### Calculated volume per atom, minimum direct gap and lattice parameter c of crystals of space group I4mm that contain oxygen

Calculations with LDA in Quantum ESPRESSO provide the volume per atom, minimum direct gap and lattice parameter c of 7 crystals of space group I4mm that contain oxygen, which are set out in the table below.

```
crystal,volume per atom (Å³),minimum direct gap (eV),c (Å)
BaLaAlO4,13.1,2.7,12.65
LaAlPbO4,12.5,2.4,12.47
SrLaAlO4,12.2,3.2,12.32
CaLaAlO4,11.6,3.3,12.12
ZrTiGe2O6,12.7,2.5,8.77
ZrTiPb2O6,13.0,2.5,8.20
HfTiPb2O6,12.8,2.6,8.11
```

Within this set, BaLaAlO4 has the largest lattice parameter c, at 12.65 Å, whereas HfTiPb2O6 has the smallest lattice parameter c, at 8.11 Å. The lattice parameter c offers little guidance as to the minimum direct gap here, since the two show no clear connection across the table. LaAlPbO4 and SrLaAlO4 have nearly the same lattice parameter c, 12.47 Å and 12.32 Å, yet their values of minimum direct gap differ clearly, at 2.4 eV and 3.2 eV.

As is usual for LDA, the volumes come out slightly too small, and the densities correspondingly slightly too high. It should be kept in mind that such calculations do not establish whether every one of these crystals can be synthesised, and some are known only as hypothetical structures.